Effective electron mass and band gap of crystals that contain oxygen

The effective electron mass and band gap given here for 7 crystals that contain oxygen were obtained by calculation, using r2SCAN+rVV10 as implemented in VASP. The crystal structures had been relaxed with LDA before these calculations were made. The mean atomic mass depends only on the formula and is listed for reference, not as a calculated result.

| crystal | structure | electron mass (mₑ) | mean atomic mass (u) | band gap (eV) |
|---|---|---|---|---|
| NaLiTa2O6 | R3 | 2.48 | 48.8 | 5.1 |
| GdScO3 | P3m1 | 1.01 | 50.0 | 4.0 |
| Hf2SiSnO8 | I-4m2 | 0.58 | 52.6 | 4.3 |
| ScAl2GaO6 | R3 | 0.51 | 26.5 | 5.4 |
| BaSrZr2O6 | P4/mmm | 0.49 | 50.3 | 3.9 |
| NaLiTa2O6 | Cmmm | 0.45 | 48.8 | 2.9 |
| Ga2Cd3SnO8 | Cm | 0.20 | 51.7 | 1.1 |

NaLiTa2O6 (R3) has the largest effective electron mass in this set, 2.48 mₑ, while Ga2Cd3SnO8 has the smallest, 0.20 mₑ. Crystals with a larger effective electron mass mostly have a larger band gap as well, though not in every case. GdScO3 and ScAl2GaO6 go against this tendency. The effective electron mass of GdScO3 (1.01 mₑ) is larger than that of ScAl2GaO6 (0.51 mₑ), yet its band gap (4.0 eV) is smaller than the band gap of ScAl2GaO6 (5.4 eV).